A survey of minimum direct gaps in crystals that contain oxygen

Calculations with r2SCAN in VASP supplied the minimum direct gaps for the 17 crystals that contain oxygen listed here. The atomic positions and cell shapes come from a prior relaxation at the LDA level. The mean atomic mass is included for reference. It depends only on the formula and not on any calculation.

| crystal | structure | mean atomic mass (u) | minimum direct gap (eV) |
|---|---|---|---|
| LuHf2NbO8 | Cmm2 | 62.74 | 3.2 |
| Mg6ZnCdO8 | Cmmm | 28.23 | 2.7 |
| NbBO4 | I4_1/amd | 27.95 | 3.3 |
| SiO2 | P6_222 | 20.03 | 6.5 |
| BaSnO3 | cubic perovskite | 60.81 | 2.4 |
| Ba2ZrTiO6 | P4/mmm | 50.97 | 2.5 |
| MgSn2O4 | Imma | 46.53 | 1.8 |
| HfO2 | P2_1/c | 70.16 | 4.7 |
| ZrTi3O8 | C2/m | 30.23 | 2.4 |
| MgSiO3 | Pnma | 20.08 | 7.1 |
| SrHf2ZnO6 | P4/mmm | 60.60 | 1.1 |
| Si2SnO6 | C222 | 30.10 | 4.1 |
| Sr3W2O9 | R-3c | 55.32 | 3.8 |
| SnC3O8 | C2/m | 23.56 | 1.1 |
| BaCaHf2O6 | Pm | 63.04 | 4.5 |
| Na2CdSe2O6 | R-3m | 37.48 | 4.4 |
| Na2TeH2O | Pm | 31.93 | 2.0 |

The 3 crystals that contain silicon have a mean minimum direct gap of 5.9 eV, the others one of 2.9 eV. Knowing the minimum direct gap of one of these crystals says little about its mean atomic mass.